Data brief on sheets that contain selenium: energy above the bulk, mean nearest-neighbour distance and layer spacing

Below are the energy above the bulk, mean nearest-neighbour distance and layer spacing of 9 sheets that contain selenium, each calculated with PET-OMat-S+D3(BJ) using UPET.

```
crystal,form,energy above the bulk (J/m²),mean nearest-neighbour distance (Å),layer spacing (Å)
Al2TeSe,4 layers,0.285,2.55,8.2683
Zr2HfSe6,2 layers,0.463,2.67,6.0650
Bi2Se3,3 layers,0.364,2.90,9.5207
Bi2TeSeS,3 layers,0.362,2.94,9.6806
Sb4Te5Se,2 layers,0.398,3.00,10.0036
In2SeS,3 layers,0.322,2.60,8.2095
GaIn3Se4,2 layers,0.302,2.59,8.3108
SrSbSe3,2 layers,0.281,2.64,7.0276
Ga3Te2Se,2 layers,0.294,2.53,7.2829
```

As a rule, the mean nearest-neighbour distance is larger where the energy above the bulk is higher, with some exceptions. Compare Zr2HfSe6 with Bi2TeSeS: Zr2HfSe6 has the higher energy above the bulk (0.463 J/m² versus 0.362 J/m²), but a mean nearest-neighbour distance (2.67 Å) that is smaller than that of Bi2TeSeS (2.94 Å). The highest energy above the bulk in the table belongs to Zr2HfSe6, at 0.463 J/m², and the lowest to SrSbSe3, at 0.281 J/m².